A table of electron affinity, surface energy and band gap for films that contain tellurium

The table below lists the electron affinity, surface energy and band gap of 10 films that contain tellurium, all calculated with r2SCAN+rVV10 in the unnamed code.

```
crystal           crystal structure    film  electron affinity (eV)  surface energy (J/m²)  band gap (eV)
Pb5Te3Se2(11-20)               R-3m   8.9 Å                    3.71                    0.4           1.19
MgZn2Te3(11-20)                P3m1   6.7 Å                    3.49                    0.4           2.11
ZnTe(11-20)                  P6_422  11.4 Å                    4.30                    0.5           0.73
CdPbTe2(11-20)                 R-3m   4.5 Å                    3.85                    0.3           1.30
MgZnTe2(110)                  I-42d  15.5 Å                    3.20                    0.5           2.56
BeCdTeSe(11-20)                P3m1  12.5 Å                    3.69                    0.4           2.05
Sc2GeTe3Se(010)                Imm2  14.5 Å                    4.19                    0.5           0.44
Zn4TeSe2S(100)                I-42m  14.2 Å                    3.83                    1.0           1.00
PbTe(110)                 rock salt  18.1 Å                    3.92                    0.5           0.98
Cu2GeTeS2(100)                 Imm2   7.8 Å                    4.67                    0.5           0.45
```

As a rule, though not without exceptions, the band gap is smaller where the electron affinity is larger. The rule does not hold for every pair. ZnTe(11-20) has a larger electron affinity than Sc2GeTe3Se(010) (4.30 eV against 4.19 eV), yet a larger band gap (0.73 eV against 0.44 eV).